On the maximum shift of a host atom and density of states near the Fermi level of point defects in crystals that contain titanium

For 12 point defects in crystals that contain titanium, the maximum shift of a host atom and density of states near the Fermi level were calculated with PBEsol, using the unnamed plane-wave code. The results are collected in the following table.

| crystal | crystal structure | defect | max. shift of a host atom (Å) | DOS within 0.4 eV of the Fermi level (states/eV per atom) |
|---|---|---|---|---|
| TiNbB4 | P6/mmm | Nb vacancy, cell of 53 atoms | 0.05 | 0.2 |
| ZrTi3Si8 | Amm2 | Ti vacancy (site 2 of 2), cell of 35 atoms | 0.17 | 0.3 |
| Ti6SiGe2 | P-62m | Ti-on-Ge antisite, cell of 54 atoms | 0.09 | 0.7 |
| HfTiGa4 | I-4m2 | Hf-on-Ga antisite (next to 6 Ga, 2 Hf and 4 Ti), cell of 24 atoms | 0.07 | 0.5 |
| TiNbSi4 | F222 | Ti vacancy, cell of 35 atoms | 0.13 | 0.3 |
| Hf2Ti3N5 | I4/mmm | N vacancy (next to 5 Hf and 1 Ti), cell of 49 atoms | 0.07 | 0.4 |
| Ti5Ga4 | P6_3/mcm | Ti vacancy (11-fold site), cell of 35 atoms | 0.38 | 1.0 |
| ZrHf2Ti2N5 | C2/m | N vacancy (next to 3 Hf, 2 Ti and 1 Zr), cell of 29 atoms | 0.14 | 0.4 |
| HfTi2WO8 | Cmm2 | Ti vacancy (site 2 of 2), cell of 23 atoms | 0.25 | 0.0 |
| Ti3WSi8 | Amm2 | O interstitial, cell of 37 atoms | 0.36 | 0.4 |
| ZrTiH2 | Pmmm | C interstitial, cell of 33 atoms | 0.14 | 0.5 |
| Ti2NbWO8 | Cm | W-on-Ti antisite (site 1 of 2), cell of 36 atoms | 0.15 | 0.3 |

The maximum shift of a host atom and the density of states near the Fermi level did not show any clear connection here. The maximum shift of a host atom ranged from 0.05 Å for the Nb vacancy in TiNbB4 to 0.38 Å for the Ti vacancy in Ti5Ga4. For the 3 crystals that contain tungsten, the mean maximum shift of a host atom was 0.25 Å. For the rest of the table it was 0.14 Å.